**Crystals of space group P6_3/mmc: calculated densities of states near the Fermi level**

The table gives the densities of states near the Fermi level calculated for 10 crystals of space group P6_3/mmc. The calculations were performed with Quantum ESPRESSO at the PBE level. The crystal structures had been relaxed beforehand with PBEsol. The mean atomic mass was obtained from the formula and not from the calculations.

| crystal | mean atomic mass (u) | DOS within 0.2 eV of the Fermi level (states/eV per atom) |
|---|---|---|
| Sn | 118.71 | 0.045 |
| HfP | 104.73 | 0.246 |
| Ru3Mo | 99.79 | 0.981 |
| CuAgSi | 66.50 | 0.311 |
| ScReC2 | 63.80 | 0.053 |
| Zr2VN | 61.85 | 0.970 |
| ZrP | 61.10 | 0.280 |
| Zr2TiC | 60.58 | 0.620 |
| TiP | 39.42 | 0.359 |
| TiC | 29.94 | 0.131 |

When the density of states near the Fermi level is compared with the mean atomic mass, no clear pattern emerges. Although Zr2VN and ZrP have nearly equal values of the mean atomic mass, 61.85 u and 61.10 u, the density of states near the Fermi level is 0.970 states/eV per atom for Zr2VN and 0.280 states/eV per atom for ZrP. Averaged over the 3 crystals that contain zirconium, the density of states near the Fermi level is 0.623 states/eV per atom. For the rest of the table, the average is 0.304 states/eV per atom.